## Computed band gaps for crystals of three elements

We calculated the band gaps of 6 crystals of three elements using DD-r2SCANH as implemented in the unnamed code, and the results are collected in the following table. The crystal structures used in these calculations had previously been relaxed at the PBEsol level. The mean atomic mass requires no calculation, as it is fixed by the chemical formula.

```
crystal   structure  mean atomic mass (u)  band gap (eV)
SiC2N4        Pn-3m                  15.4          7.600
ZnIn2Te4        I-4                 115.1          1.916
TaCd2N3        C2/m                  74.6          2.165
In2CdTe4        I-4                 121.8          1.845
CaIn2Te4        I-4                 111.4          2.011
TaZn2N3        C2/m                  59.0          2.034
```

In general, a larger band gap goes along with a lower mean atomic mass in this set. This trend does not hold for every pair, however. Of TaCd2N3 and TaZn2N3, TaCd2N3 has the larger band gap (2.165 eV against 2.034 eV), yet its mean atomic mass (74.6 u) is higher than that of TaZn2N3 (59.0 u). A similar band gap, 2.011 eV for CaIn2Te4 and 2.034 eV for TaZn2N3, does not imply a similar mean atomic mass: the values are 111.4 u and 59.0 u.